## Table of formation energy, volume per atom and density for crystals of three elements

Calculated with r2SCAN in GPAW 26.7.0, the formation energy, volume per atom and density of 9 crystals of three elements are collected in the table below. The mean atomic mass is not a calculated result but follows from the formula.

\begin{tabular}{lrrrrr}
\hline
crystal & structure & formation energy (eV/atom) & mean atomic mass (u) & volume per atom (Å³) & density (g/cm³) \\
\hline
LaNbSe4 & C2/c & -1.3919 & 91.28 & 26.9 & 5.63 \\
AlInAs2 & P3m1 & -0.4849 & 72.91 & 25.5 & 4.74 \\
TaNbS5 & Pm & -0.7787 & 62.02 & 24.7 & 4.18 \\
BaZrAl8 & C2/m & -0.1600 & 44.44 & 20.8 & 3.55 \\
Cu4As2Se & P-6m2 & 0.2291 & 69.00 & 18.5 & 6.20 \\
TaSiGe & F222 & -0.2686 & 93.89 & 15.5 & 10.08 \\
HfSiC2 & P3m1 & 0.2979 & 57.65 & 13.2 & 7.26 \\
ZrHf2C3 & P2/m & -1.1135 & 80.71 & 12.7 & 10.54 \\
Ta2NbC3 & C2/m & -0.7315 & 81.81 & 11.2 & 12.18 \\
\hline
\end{tabular}

Volume per atom ranges from 11.2 Å³ for Ta2NbC3 to 26.9 Å³ for LaNbSe4. Crystals with a larger volume per atom mostly have a lower density. One exception is LaNbSe4: its volume per atom is larger than that of BaZrAl8 (26.9 Å³ against 20.8 Å³), yet its density is higher (5.63 g/cm³ against 3.55 g/cm³). Comparing LaNbSe4 and BaZrAl8, the larger volume per atom of LaNbSe4 would lower its density, but its atoms are heavier on average (91.28 u against 44.44 u). As density is the mean atomic mass over the volume per atom, this makes LaNbSe4 the denser of the two. A mean volume per atom of 12.4 Å³ is found for the 3 crystals that contain carbon, against 22.0 Å³ for the others.